Aluminium vacancies in crystals that contain aluminium: defect formation energy, maximum shift of a host atom and outward shift of the neighbours

For this report, 6 aluminium vacancies in crystals that contain aluminium were studied. Their defect formation energy, maximum shift of a host atom and outward shift of the neighbours, as calculated with MACE-MPA-0 in MACE, are shown in the table.

```
crystal   crystal structure                                      defect  defect formation energy (eV)  max. shift of a host atom (Å)  mean outward shift of neighbours (Å)
LaAlO3                 Imma                Al vacancy, cell of 39 atoms                         10.96                            0.2                                   0.1
Al2O3                   R-3  Al vacancy (site 2 of 3), cell of 39 atoms                          4.17                            0.4                                   0.1
Lu2Al3Fe               R-3m                Al vacancy, cell of 23 atoms                          2.14                            0.1                                   0.0
Hf4AlN3            P6_3/mmc                Al vacancy, cell of 47 atoms                          2.26                            0.0                                   0.0
ScAl2           cubic Laves                Al vacancy, cell of 23 atoms                          0.79                            0.1                                  −0.1
SrAl4                I4/mmm  Al vacancy (5-fold site), cell of 24 atoms                          0.65                            0.2                                  −0.2
```

Looking at the defect formation energy, the two ends of the range are the Al vacancy in LaAlO3 with 10.96 eV and the Al vacancy in SrAl4 with 0.65 eV. There is a general tendency for the defect formation energy and the outward shift of the neighbours to rise together, so a higher defect formation energy usually comes with a larger outward shift of the neighbours.

The defect energies are for neutral defects, with atoms exchanged with the pure elements.